# The ionisation energy, minimum direct gap, electron affinity and surface energy of films that contain cadmium as calculated

I used CP2K 2026.2 with PBE+D3(BJ) to calculate the ionisation energy, minimum direct gap, electron affinity and surface energy of 7 films that contain cadmium. The table collects the results.

<table>
<tr><th>crystal</th><th>crystal structure</th><th>film</th><th>ionisation energy (eV)</th><th>minimum direct gap (eV)</th><th>electron affinity (eV)</th><th>surface energy (J/m²)</th></tr>
<tr><td>CaCdAsBr(11-20)</td><td>P-6m2</td><td>4.8 Å</td><td>4.84</td><td>2.0</td><td>2.812</td><td>0.2</td></tr>
<tr><td>ZnCdTe2(110)</td><td>I-42d</td><td>4.5 Å</td><td>5.37</td><td>2.3</td><td>3.076</td><td>0.3</td></tr>
<tr><td>CaCd2P2(11-20)</td><td>P-3m1</td><td>4.3 Å</td><td>4.66</td><td>1.1</td><td>3.551</td><td>1.0</td></tr>
<tr><td>ZnCdSeS(11-20)</td><td>R3m</td><td>4.1 Å</td><td>5.93</td><td>2.2</td><td>3.699</td><td>0.5</td></tr>
<tr><td>CdS(10-10)</td><td>wurtzite</td><td>3.6 Å</td><td>5.78</td><td>2.1</td><td>3.727</td><td>0.4</td></tr>
<tr><td>CdSe(10-10)</td><td>wurtzite</td><td>3.7 Å</td><td>5.60</td><td>1.8</td><td>3.770</td><td>0.4</td></tr>
<tr><td>CdSiAs2(11-20)</td><td>R3m</td><td>8.2 Å</td><td>4.73</td><td>0.5</td><td>4.389</td><td>0.4</td></tr>
</table>

The minimum direct gap tends to grow with the ionisation energy, with some exceptions. The tendency does not hold for CdS(10-10) and ZnCdTe2(110). The ionisation energy of CdS(10-10) is higher (5.78 eV against 5.37 eV), but its minimum direct gap (2.1 eV) is smaller than that of ZnCdTe2(110) (2.3 eV). The ionisation energy of ZnCdSeS(11-20), 5.93 eV, is the highest in the table, and that of CaCd2P2(11-20), 4.66 eV, is the lowest.